The following table gives the minimum direct gaps of 12 crystals of space group P2_1/c. The values are results of HSE06 calculations carried out in VASP 6.6.1. Structural relaxation preceded these calculations and was done with PBEsol. The mean atomic mass is not a calculated result. It follows directly from the chemical formula.

```
crystal	minimum direct gap (eV)	mean atomic mass (u)
LiScTe4	0.8	94
ZrTiPb2O6	2.5	65
RuSbS	1.9	85
LaTaO4	5.1	64
TiO2	3.8	27
PbSe2O5	4.3	56
LiBO2	7.5	12
CuP2	1.6	42
RhAs2	0.8	84
OsAsS	2.2	99
MgAlPO5	7.1	20
CuBO2	3.1	27
```

Dividing the table by whether the crystals contain oxygen gives a mean minimum direct gap of 4.8 eV for the 7 that do and 1.5 eV for those that do not. Sorting the table by minimum direct gap shows the mean atomic mass decreasing for the most part. An exception is ZrTiPb2O6: its minimum direct gap is larger than that of CuP2 (2.5 eV against 1.6 eV), yet its mean atomic mass is higher (65 u against 42 u).